# Crystals of space group R-3m and their calculated net spin moment per atom and band gap

The following table reports calculated values of the net spin moment per atom and band gap for 6 crystals of space group R-3m, obtained at the LDA level in FLEUR. All crystals were first relaxed at the PBE+D3(BJ) level, and these structures were then used throughout. Unlike the other entries, the mean atomic mass is taken from the formula rather than from the calculations.

```
crystal	net moment per atom (μB)	band gap (eV)	mean atomic mass (u)
NiCl2	0.667	0.534	43.2
MnBi2Te2Se2	0.714	0.186	126.6
FeNiO4	0.333	0.000	29.8
CuCl2	0.000	0.000	44.8
CoNiO4	0.124	0.000	30.3
NiBr2	0.667	0.175	72.8
```

The largest net spin moment per atom in the set belongs to MnBi2Te2Se2 (0.714 μB), and the smallest to CuCl2 (0.000 μB). The data suggest that the band gap is generally larger in crystals whose net spin moment per atom is larger. A counterexample is provided by MnBi2Te2Se2, whose net spin moment per atom is larger than that of NiCl2 (0.714 μB against 0.667 μB) while its band gap is smaller (0.186 eV against 0.534 eV).

Band gaps calculated with LDA are usually smaller than measured ones.